The values in the following table, the volume per atom, band gap and formation energy of 7 crystals that contain hafnium, were obtained from revPBE calculations in SIESTA 5.4.2. Only the mean atomic mass is not a calculated result. It is obtained from the formula. Volumes from revPBE tend to be slightly larger than measured ones, which makes the densities come out slightly too low.

| crystal | structure | volume per atom (Å³) | mean atomic mass (u) | band gap (eV) | formation energy (eV/atom) |
|---|---|---|---|---|---|
| Hf3SnO8 | I-42m | 11.74 | 65.2 | 3.224 | −2.923 |
| Sr3Hf2O7 | I4/mmm | 15.30 | 61.0 | 3.641 | −3.228 |
| HfCo3P2 | P6/mmm | 12.62 | 69.5 | 0.000 | −0.616 |
| Hf2SN2 | Immm | 17.04 | 83.4 | 2.082 | −1.737 |
| Hf3NbO8 | I-42m | 11.48 | 63.0 | 0.000 | −3.137 |
| HfO2 | Pbcn | 12.65 | 70.2 | 4.572 | −3.395 |
| Hf3SiO8 | Immm | 11.71 | 57.6 | 2.630 | −3.028 |

Crystals with a higher formation energy tend to have a smaller band gap. One exception is Hf3SnO8, which has a higher formation energy than Hf3NbO8 (−2.923 eV/atom against −3.137 eV/atom) but a larger band gap (3.224 eV against 0.000 eV).